We consider 7 crystals that contain scandium. Their maximum zone-centre phonon frequency without LO shift, effective electron mass and formation energy were calculated at the r2SCAN level with GPAW and are listed in the table.

| crystal | structure | max. phonon at Γ, no LO shift (cm⁻¹) | electron mass (mₑ) | formation energy (eV/atom) |
|---|---|---|---|---|
| Sc3C2Cl | P-3m1 | 627.3 | 0.47 | -1.2600 |
| ScAlAs2 | P-4m2 | 340.6 | 0.48 | -0.8070 |
| Sc3C2I | P-3m1 | 587.9 | 0.50 | -0.9347 |
| Sc2BeP2S | P-6m2 | 931.4 | 0.64 | -1.1483 |
| ScAlAs2 | P3m1 | 332.8 | 0.79 | -0.8150 |
| ScNiSb | half-Heusler | 245.2 | 0.81 | -1.0030 |
| ScNiAs | half-Heusler | 268.5 | 1.01 | -1.0987 |

Of all entries, Sc2BeP2S shows the highest maximum zone-centre phonon frequency without LO shift and ScNiSb the lowest, at 931.4 cm⁻¹ and 245.2 cm⁻¹ respectively. A larger effective electron mass is mostly accompanied by a lower maximum zone-centre phonon frequency without LO shift in this set, though not in every case. Sc2BeP2S runs against this trend. Its effective electron mass is larger than that of ScAlAs2 (P-4m2) (0.64 mₑ against 0.48 mₑ), yet its maximum zone-centre phonon frequency without LO shift is higher (931.4 cm⁻¹ against 340.6 cm⁻¹).